### Table: maximum atomic spin moment, formation energy, density and mean nearest-neighbour distance of crystals of space group Pnma

The table lists maximum atomic spin moment, formation energy, density and mean nearest-neighbour distance for 12 crystals of space group Pnma. All values were calculated with PBE in the unnamed plane-wave code.

| crystal | max. spin moment of an atom (μB) | formation energy (eV/atom) | density (g/cm³) | mean nearest-neighbour distance (Å) |
|---|---|---|---|---|
| DyCoSi | 4.8 | -0.691 | 8.414 | 2.5088 |
| Co2Si | 0.4 | -0.444 | 7.599 | 2.3037 |
| LaCrO3 | 2.3 | -2.756 | 6.589 | 2.0842 |
| GdScO3 | 6.8 | -3.493 | 6.517 | 2.1390 |
| YNiO3 | 0.8 | -2.187 | 6.032 | 2.0142 |
| YCrO3 | 2.4 | -2.792 | 5.628 | 2.0471 |
| YTiO3 | 0.6 | -3.203 | 5.256 | 2.0843 |
| LiFeAsO4 | 3.3 | -1.388 | 4.165 | 1.8249 |
| NaFeAsO4 | 3.3 | -1.326 | 4.061 | 1.8568 |
| LiMnAsO4 | 4.1 | -1.555 | 3.979 | 1.8437 |
| NaMnAsO4 | 4.1 | -1.507 | 3.896 | 1.8656 |
| VSeO5 | 0.8 | -1.270 | 3.437 | 1.6863 |

The highest formation energy in the table belongs to Co2Si. The lowest belongs to GdScO3. Is mean nearest-neighbour distance related to formation energy in this table? Not in any clear way.